### A table of crystals that contain selenium with their minimum direct gaps

We start from a table of 14 crystals that contain selenium. The columns give the minimum direct gaps, which were obtained from r2SCAN calculations run in GPAW 26.7.0. The atomic positions and cell shapes were taken from a relaxation with r2SCAN+D3(BJ). One column is different: the mean atomic mass is simply taken from the formula of each crystal.

| crystal | structure | mean atomic mass (u) | minimum direct gap (eV) |
|---|---|---|---|
| Al8Te2Se3S3 | Cm | 50.26 | 1.577 |
| Al2TeSe | P3m1 | 65.13 | 1.909 |
| RuSe2 | Pa-3 | 86.34 | 0.794 |
| GeSnSe3S | P3m1 | 76.72 | 0.788 |
| WMoSe2S2 | P-3m1 | 83.64 | 1.372 |
| SnSeS | Pm | 76.58 | 1.049 |
| GaInSe2 | P3m1 | 85.62 | 0.900 |
| Ga2SeS | P3m1 | 62.62 | 1.707 |
| Al2TeSe | P-3m1 | 65.13 | 1.949 |
| W4Se7S | R3m | 110.02 | 1.594 |
| BiSbTe2Se | P2/m | 132.98 | 0.320 |
| Pt2SnSe4S2 | C2 | 98.76 | 0.956 |
| NbAgSe2O7 | Cmcm | 42.79 | 1.750 |
| Mo2TeSe2S | Pm | 84.92 | 1.071 |

Comparing the columns, crystals with a larger minimum direct gap mostly have a lower mean atomic mass. An exception appears with W4Se7S and GeSnSe3S. Although W4Se7S has the larger minimum direct gap (1.594 eV against 0.788 eV), its mean atomic mass of 110.02 u is higher than the 76.72 u of GeSnSe3S. Among the crystals, 3 contain aluminium. Their minimum direct gap averages 1.812 eV, and that of the other crystals averages 1.118 eV.